Calculated band gap and volume per atom for 13 crystals of 5 elements. Method PBEsol, program VASP. The mean atomic mass needs no calculation and is given from the formula.

| crystal | structure | band gap (eV) | mean atomic mass (u) | volume per atom (Å³) |
|---|---|---|---|---|
| ZnCd4HgTe4Se2 | P3m1 | 0.0 | 115.3 | 31.247 |
| Ga4In4BiSb3As4 | R3m | 0.0 | 100.8 | 28.789 |
| AlGaIn6Sb6P2 | Imm2 | 0.0 | 98.6 | 30.772 |
| Sc2TaNbFe2Ru2 | Pma2 | 0.0 | 84.7 | 14.931 |
| Hf2Nb2PC2N | I4/mmm | 0.0 | 76.5 | 12.704 |
| ZnAlGaSiAs4 | I-4 | 1.1 | 61.2 | 22.095 |
| BaHfTiSnO6 | F-43m | 2.2 | 57.8 | 13.105 |
| CsRbLiInCl6 | R3m | 3.3 | 55.3 | 26.788 |
| Al6Co2NiCuRh2 | Pmm2 | 0.0 | 50.7 | 12.286 |
| NaCaYCu2S4 | P-42m | 1.2 | 45.3 | 22.899 |
| BaNaTiNbO6 | F-43m | 1.7 | 39.7 | 12.383 |
| SrCaScTcO6 | F-43m | 0.0 | 36.6 | 12.365 |
| Sc2Al4GaInO12 | P1 | 3.5 | 28.7 | 11.088 |

In most rows a higher mean atomic mass goes with a larger volume per atom. Exception: Hf2Nb2PC2N has the higher mean atomic mass (76.5 u vs 45.3 u for NaCaYCu2S4), but its volume per atom is smaller (12.704 Å³ vs 22.899 Å³). Of all entries, ZnCd4HgTe4Se2 has the largest volume per atom and Sc2Al4GaInO12 the smallest (31.247 Å³ and 11.088 Å³).